## Calculated values of density and mean nearest-neighbour distance for crystals of three elements

The density and mean nearest-neighbour distance shown in the table for 7 crystals of three elements are not measured but computed, using PET-MAD-S 1.6+D3(BJ) as implemented in UPET 0.3.1. Unlike the other columns, the mean atomic mass is not computed from the calculations. It is fixed by the formula alone.

```
crystal    structure  density (g/cm³)  mean nearest-neighbour distance (Å)  mean atomic mass (u)
TiSiO4          Cmmm              4.3                                 1.81                 23.32
Mg2Cd3Te5        R3m              5.0                                 2.79                102.38
VZn2N3        Cmc2_1              5.5                                 1.86                 37.29
Nb4SiTe4        Pbam              6.5                                 2.68                101.12
CdHg2S3           Cm              6.6                                 2.54                101.63
Bi2IBr            Cm              6.8                                 3.00                156.19
HgCdSe2           Cm              6.8                                 2.64                117.74
```

If we order the crystals by mean atomic mass, we see that those with a higher mean atomic mass mostly also have a larger mean nearest-neighbour distance, though not in every case. CdHg2S3 and Nb4SiTe4 run against this tendency. CdHg2S3 has the higher mean atomic mass (101.63 u against 101.12 u), while its mean nearest-neighbour distance of 2.54 Å is smaller than the 2.68 Å of Nb4SiTe4. Of all the crystals in the table, Bi2IBr has the largest mean nearest-neighbour distance, at 3.00 Å, whereas TiSiO4 has the smallest mean nearest-neighbour distance, at 1.81 Å.